# Table of density, mean nearest-neighbour distance and formation energy for crystals that contain silicon

This table covers density, mean nearest-neighbour distance and formation energy for 13 crystals that contain silicon. The numbers come from calculations. They were run in UPET with PET-OMat-S. The atomic mass values are not results of the calculations. They follow from the composition in the formula.

```
crystal	density (g/cm³)	mean nearest-neighbour distance (Å)	mean atomic mass (u)	formation energy (eV/atom)
ZnAu2SiSe4 (I-4)	6.771	2.432	100.41	-0.2594
TaSiAs (P4/nmm)	9.627	2.621	94.65	-0.5023
SiGeSn2 (Cm)	4.863	2.556	84.53	0.0817
Cd2SiGeAs4 (I-4)	5.069	2.478	78.15	-0.0945
W3MoSi7Ge (Cm)	9.151	2.615	76.39	-0.3109
Si4Ge6SnPb (C2)	4.854	2.488	72.84	0.1258
EuCo2Si2 (I4/mmm)	6.981	2.442	65.20	-0.6616
SiGeSn3C3 (P3m1)	5.780	2.052	61.61	0.4407
VReSi4 (C2/m)	7.486	2.545	58.25	-0.4439
TiMoSi3Ge (C2)	5.826	2.535	50.12	-0.4437
ZrSi5SnC5 (P3m1)	4.290	1.975	34.20	0.1177
Mg8Si3Ge (Pm-3m)	2.251	2.759	29.28	-0.1794
Si7C (R-3m)	2.317	2.222	26.08	0.4177
```

TaSiAs has the highest density in the table, at 9.627 g/cm³. Mg8Si3Ge has the lowest, at 2.251 g/cm³. There is an inverse trend here. Where the formation energy is higher, the density is mostly lower.

SiGeSn3C3 and Mg8Si3Ge break this trend. SiGeSn3C3 has the higher formation energy of the two, 0.4407 eV/atom against -0.1794 eV/atom. Yet its density is higher: 5.780 g/cm³ against 2.251 g/cm³. Group the crystals by whether they contain carbon. The 3 that do average 4.129 g/cm³ in density. The others average 6.288 g/cm³.